### Ionisation energy and band gap of sheets that contain selenium

For 10 sheets that contain selenium, the ionisation energy and band gap listed here come from calculations with LDA, carried out in Quantum ESPRESSO 7.5. The geometry of each crystal came from an earlier relaxation with rev-vdW-DF2, a method other than the one used for the values here.

```
crystal,form,ionisation energy (eV),band gap (eV)
Sc2Ge2Se5,2 layers,6.0,0.795
Ti2Tl2AsPSe10,single layer,5.9,0.880
PtSnSe4,single layer,5.7,0.719
MgIn2Se4,2 layers,5.5,0.329
PdSeO3,2 layers,5.4,0.974
WSe2,"turned 180°, Se over a hollow",5.3,1.400
GeSe,3 layers,4.8,0.861
PbSe,4 layers,4.7,0.812
Ge2TeSe,single layer,4.6,0.562
Sn2TeSe,single layer,4.3,0.343
```

MgIn2Se4 has the smallest band gap in the table (0.329 eV), and WSe2 the largest (1.400 eV). No consistent relation between the band gap and the ionisation energy emerges from these values.